Here are 12 crystals of space group Pc that contain oxygen. For each one we give the lattice parameter b and bulk modulus, calculated with SevenNet-0 in SevenNet.

\begin{tabular}{lrr}
\hline
crystal & b (Å) & bulk modulus (GPa) \\
\hline
SnSiO4 & 7.76 & 20.13 \\
Li2Ga2S3O & 6.48 & 39.36 \\
Li2Ga2SO3 & 5.57 & 58.11 \\
Na2AlGaO4 & 7.15 & 74.75 \\
AlGaCu2O4 & 6.51 & 98.69 \\
AlGaAg2O4 & 7.15 & 101.34 \\
LuTaO4 & 5.11 & 129.78 \\
ScTaO4 & 5.10 & 138.66 \\
HfWO4 & 5.20 & 153.28 \\
HfNbO4 & 5.02 & 181.45 \\
HfGeO4 & 4.94 & 185.55 \\
Al3InO6 & 5.14 & 195.13 \\
\hline
\end{tabular}

The bulk modulus and the lattice parameter b mostly move in opposite directions here. Where the bulk modulus is higher, the lattice parameter b is usually smaller. AlGaAg2O4 and Li2Ga2SO3 break the pattern. AlGaAg2O4 has the higher bulk modulus, at 101.34 GPa against 58.11 GPa. Its lattice parameter b, 7.15 Å, is larger than the 5.57 Å of Li2Ga2SO3.